This table covers 8 films with (010) faces. For each of them it gives the electron affinity, ionisation energy and minimum direct gap. The values come from revPBE+D3(BJ) calculations run in CP2K. The geometries come from a prior relaxation with PBEsol.

| crystal | crystal structure | film | electron affinity (eV) | ionisation energy (eV) | minimum direct gap (eV) |
|---|---|---|---|---|---|
| Ga3InAs2P2(010) | Cm | 6.0 Å | 4.575 | 5.0 | 0.7 |
| AlIn4Sb2P3(010) | Cm | 8.5 Å | 3.736 | 4.9 | 1.2 |
| Ga2Se3(010) | – | 12 Å, Se at the surface | 3.924 | 5.3 | 1.4 |
| AlGaBP3(010) | Imm2 | 3.6 Å | 3.861 | 5.2 | 1.5 |
| GaAlP2(010) | Pmc2_1 | 20.0 Å | 3.666 | 5.4 | 1.7 |
| MgZnO2(010) | Pmc2_1 | 11.2 Å | 3.216 | 5.0 | 1.8 |
| RbBSe3(010) | P2_1/c | 12.3 Å | 1.930 | 3.6 | 1.8 |
| SiGeSn(010) | Cm | 4.2 Å, H-capped | 2.981 | 5.0 | 2.1 |

The table shows a tendency. A larger electron affinity usually comes with a smaller minimum direct gap. Ga2Se3(010) and AlIn4Sb2P3(010) go against this tendency. Ga2Se3(010) has the larger electron affinity, 3.924 eV against 3.736 eV. Yet its minimum direct gap is larger, 1.4 eV against 1.2 eV. The mean minimum direct gap is 1.3 eV for the 4 crystals that contain phosphorus. For the rest it is 1.8 eV.